## Calculated band gaps of crystals that contain arsenic

The table lists the band gaps of 17 crystals that contain arsenic, calculated with HSE06+D3(BJ) in VASP. The structures used here are those obtained from an earlier relaxation with r2SCAN. Mean atomic mass is included as a quantity fixed by the formula, independent of the calculations.

| crystal | structure | band gap (eV) | mean atomic mass (u) |
|---|---|---|---|
| Al2InAs2P | P3m1 | 2.2 | 58 |
| Al4As3P | P-43m | 2.0 | 45 |
| Al2GaAs2P | P3m1 | 1.9 | 51 |
| Ga2InAsP2 | Cm | 1.7 | 65 |
| Al3In2As3P2 | R3m | 1.6 | 60 |
| Al2InSb2As | Cm | 1.3 | 81 |
| Al7InSb3As2P3 | Pm | 1.2 | 57 |
| NaZnAs | half-Heusler | 0.7 | 54 |
| Ga2InAs3 | P6_3mc | 0.7 | 80 |
| In4As3P | P-43m | 0.7 | 89 |
| In4As3P | Cm | 0.6 | 89 |
| AlIn7Sb3As2P3 | Pm | 0.4 | 90 |
| GaIn5As6 | P3m1 | 0.3 | 91 |
| In3SbAsP | Pm | 0.2 | 95 |
| In3Sb2As | I-4m2 | 0.2 | 110 |
| In3AsPN | Cm | 0.0 | 77 |
| In6Sb2As2PN | Cm | 0.0 | 94 |

Separating the table into the 7 crystals that contain aluminium and the rest gives mean values of band gap of 1.5 eV and 0.5 eV, respectively. Crystals with a larger band gap tend to have a lower mean atomic mass. The tendency does not hold for AlIn7Sb3As2P3 compared with In3AsPN. Although the band gap of AlIn7Sb3As2P3 is larger, 0.4 eV as opposed to 0.0 eV, its mean atomic mass of 90 u is higher than the 77 u of In3AsPN.